## Exercise: band gaps for crystals that contain selenium

The table holds calculated band gaps for 9 crystals that contain selenium. The method was SCAN, and the program was GPAW. Structure relaxation was done earlier, with PBE+D3(BJ). The mean atomic mass needs no calculation of the crystal. The formula is enough.

```
crystal,structure,band gap (eV),mean atomic mass (u)
HgSe,P3_221,0.78,139.78
PtSe2,CdI2 type,0.00,117.67
WSeS,P-6m2,0.86,98.29
In2SeS,P-6m2,0.73,85.17
Nb2Mo2Te3Se2S3,Pm,0.00,84.55
MoSeS,P-6m2,0.69,68.99
Ga2SeS,P-6m2,1.35,62.62
VSeS,P3m1,0.00,53.99
Al2SeS,P-6m2,1.58,41.25
```

The mean atomic mass and the band gap show no clear relation in this table. Consider Al2SeS 1.58 eV, Ga2SeS 1.35 eV, In2SeS 0.73 eV. Only one element is replaced, by the next one down the group. The band gap goes down every time. In2SeS and Nb2Mo2Te3Se2S3 have nearly the same mean atomic mass, 85.17 u and 84.55 u. Their band gap differs clearly: 0.73 eV against 0.00 eV.